For 10 crystals that contain oxygen, the maximum atomic spin moment, mean nearest-neighbour distance and density were calculated with PBE, using VASP. The results are given in the table below.

| crystal | max. spin moment of an atom (μB) | mean nearest-neighbour distance (Å) | density (g/cm³) |
|---|---|---|---|
| Cr2MoO9 (Cmmm) | 0.1 | 1.82 | 3.48 |
| Rb2NiO2 (I4/mmm) | 1.2 | 2.18 | 3.66 |
| MgCo5O6 (Cm) | 2.5 | 1.97 | 4.84 |
| Li2NbNi3O8 (P6_3mc) | 0.7 | 1.90 | 4.87 |
| Al3In2CuO8 (Cm) | 0.1 | 1.90 | 5.22 |
| BaMn2CdO6 (P-6m2) | 2.7 | 2.08 | 5.78 |
| HfTiV2O8 (Immm) | 1.0 | 1.96 | 5.80 |
| NaTmO2 (I4_1/amd) | 1.8 | 2.29 | 6.87 |
| CdFeO2 (Pmmm) | 3.5 | 2.29 | 6.88 |
| Gd2SO2 (P-3m1) | 6.8 | 2.43 | 7.25 |

In most cases, a larger mean nearest-neighbour distance goes together with a larger maximum atomic spin moment. One exception: Rb2NiO2 has a larger mean nearest-neighbour distance than MgCo5O6 (2.18 Å against 1.97 Å), while the maximum atomic spin moment of Rb2NiO2 is smaller (1.2 μB against 2.5 μB). NaTmO2 and BaMn2CdO6 likewise go against the tendency. With a mean nearest-neighbour distance of 2.29 Å, NaTmO2 is above BaMn2CdO6 at 2.08 Å. Even so, the maximum atomic spin moment of NaTmO2 is smaller: 1.8 μB against 2.7 μB.